Below are 14 crystals of space group C2/m. Their maximum atomic spin moments were calculated using r2SCAN as implemented in VASP 6.6.1. Before the calculations, the structures were relaxed using PBEsol. The mean atomic mass column is derived from the formula and is not a result of the runs.

| crystal | max. spin moment of an atom (μB) | mean atomic mass (u) |
|---|---|---|
| LiCrO2 | 2.8 | 22.7 |
| LiFeO2 | 4.0 | 23.7 |
| NaCrO2 | 2.8 | 26.7 |
| Cr2CoNiO8 | 2.4 | 29.1 |
| Ca3MnO4 | 4.5 | 29.9 |
| KCrO2 | 2.8 | 30.8 |
| CuCrO2 | 2.8 | 36.9 |
| Ni2CuO3 | 1.5 | 38.2 |
| HfTi2NbO8 | 0.3 | 41.3 |
| Li2IrO3 | 0.6 | 42.3 |
| Zr4Cr3N7 | 3.1 | 44.2 |
| Fe3CoNi8 | 3.1 | 58.0 |
| Mn3Ga2Fe3 | 2.9 | 59.0 |
| Hf2CrN3 | 2.2 | 75.2 |

Of these crystals, Ca3MnO4 has the largest maximum atomic spin moment, at 4.5 μB, whilst HfTi2NbO8 has the smallest maximum atomic spin moment, at 0.3 μB. Across these crystals, the maximum atomic spin moment shows no clear trend with the mean atomic mass.